# Calculated formation energy, basal-plane Drude plasma energy and volume per atom of crystals of two elements

For 6 crystals of two elements, the formation energy, basal-plane Drude plasma energy and volume per atom were calculated with PBEsol, using VASP, and are listed below.

| crystal | structure | formation energy (eV/atom) | basal-plane Drude plasma energy (eV) | volume per atom (Å³) |
|---|---|---|---|---|
| PdRh | P4/mmm | 0.11 | 7.848 | 14.0 |
| FeCo3 | P4/mmm | 0.03 | 6.714 | 10.6 |
| RhRu5 | P-6m2 | 0.00 | 8.147 | 13.3 |
| TiW3 | R-3m | −0.07 | 6.432 | 15.6 |
| Ni2Ge3 | P-3m1 | −0.13 | 5.405 | 14.3 |
| Ti2Al3 | R-3m | −0.17 | 5.173 | 16.3 |

Crystals with a higher formation energy tend to have a higher basal-plane Drude plasma energy. PdRh and RhRu5 depart from this tendency. The formation energy of PdRh is higher (0.11 eV/atom against 0.00 eV/atom), but its basal-plane Drude plasma energy is lower (7.848 eV against 8.147 eV). In the table, the basal-plane Drude plasma energy of RhRu5 (8.147 eV) is the highest, and that of Ti2Al3 (5.173 eV) the lowest.